**Properties of sheets that contain sulfur: band gap and layer spacing**

The following entries cover 11 sheets that contain sulfur. Their band gap and layer spacing are calculated values, obtained with PBE+D3(BJ) in GPAW.

| crystal | form | band gap (eV) | layer spacing (Å) |
|---|---|---|---|
| InS | parallel, S over a hollow | 1.4 | 8.0537 |
| MoS2 | parallel, S over a hollow | 1.2 | 6.0239 |
| In2SeS | turned 180°, Se over a hollow | 1.2 | 8.1517 |
| NbReWS6 | 2 layers | 0.9 | 6.0542 |
| As4Se3S3 | 3 layers | 0.6 | 6.5032 |
| ZrSeS | turned 180°, S over S | 0.5 | 5.9866 |
| Pt3Se5S | 2 layers | 0.3 | 4.9708 |
| NbS2 | turned 180°, S over S | 0.0 | 6.3839 |
| Ti3SnS8 | 2 layers | 0.0 | 5.6452 |
| Zr2Sn2Se3S5 | 2 layers | 0.0 | 5.9078 |
| PtSeS | 4 layers | 0.0 | 4.7676 |

- A larger layer spacing generally goes with a larger band gap in this table, with some exceptions.
- Compared with ZrSeS, NbS2 has the larger layer spacing (6.3839 Å against 5.9866 Å) and yet the smaller band gap (0.0 eV against 0.5 eV).
- The layer spacing ranges from 4.7676 Å for PtSeS to 8.1517 Å for In2SeS.